**Change in volume per atom and density of states near the Fermi level of point defects in crystals that contain gallium**

The table below gathers 12 point defects in crystals that contain gallium and gives their change in volume per atom and density of states near the Fermi level, all calculated with r2SCAN in the unnamed code.

```
crystal	crystal structure	defect	change in volume (%)	DOS within 0.4 eV of the Fermi level (states/eV per atom)
Ta2GaC	P6_3/mmc	In-doped, cell of 32 atoms	1.224	0.34
Zr2Ga	I4/mcm	25% Ge	-0.470	0.81
GaCuTe2	R3m	Pb-doped, cell of 28 atoms	5.798	0.22
GaFeCo2	Heusler	Sn-doped, cell of 32 atoms	1.914	0.42
GaInSe3	R32	Si-doped, cell of 30 atoms	0.095	0.17
Li2Ga4PtRh	R-3m	Sn-doped, +2% biaxial strain in the (0001) plane, cell of 32 atoms	0.718	0.30
GaInTe2	Pm	16.7% Cd	-0.461	0.37
Ga5Pd	I4/mcm	Si-doped, cell of 24 atoms	-0.442	0.23
AlGa5Ru6	Pmmm	8.33% Cu	-0.147	0.60
SrGa2Au2	Cmme	Ge-doped, cell of 30 atoms	-0.043	0.40
MnGaCo2	Heusler	Sn-doped, cell of 32 atoms	1.942	0.76
GaTe	rock salt	P-doped, cell of 32 atoms	-2.006	0.36
```

At one end of the range stands Pb-doped GaCuTe2, whose change in volume per atom of 5.798 % is the largest here. At the other end is P-doped GaTe, with -2.006 %. No consistent relation between the change in volume per atom and the density of states near the Fermi level emerges from these values.